Calculated mean nearest-neighbour distance and density of states near the Fermi level of crystals that contain niobium

This table shows the mean nearest-neighbour distance and density of states near the Fermi level of 10 crystals that contain niobium. None of the values is measured: all were calculated in Quantum ESPRESSO with revPBE.

| crystal | mean nearest-neighbour distance (Å) | DOS within 0.2 eV of the Fermi level (states/eV per atom) |
|---|---|---|
| TiNbCu2 (Pmmm) | 2.711 | 0.99 |
| Nb3Ir (Pm-3n) | 2.666 | 0.66 |
| Nb3Os (Pm-3n) | 2.664 | 0.67 |
| NbC (rock salt) | 2.248 | 0.38 |
| Ba2TiNbO6 (Fm-3m) | 2.220 | 0.24 |
| NbN (rock salt) | 2.215 | 0.51 |
| NbMoCN (P3m1) | 2.212 | 0.32 |
| TiNbCN (P3m1) | 2.206 | 0.46 |
| NbC2 (P6/mmm) | 2.034 | 0.46 |
| NbAlB4 (Pmmm) | 1.963 | 0.22 |

Crystals with a higher density of states near the Fermi level tend to have a larger mean nearest-neighbour distance as well. NbC2 and Ba2TiNbO6 are one example that goes against this tendency. NbC2 has the higher density of states near the Fermi level (0.46 states/eV per atom against 0.24 states/eV per atom), but its mean nearest-neighbour distance is smaller: 2.034 Å against 2.220 Å. Among the crystals in the table, TiNbCu2 has the largest mean nearest-neighbour distance (2.711 Å), and NbAlB4 has the smallest mean nearest-neighbour distance (1.963 Å).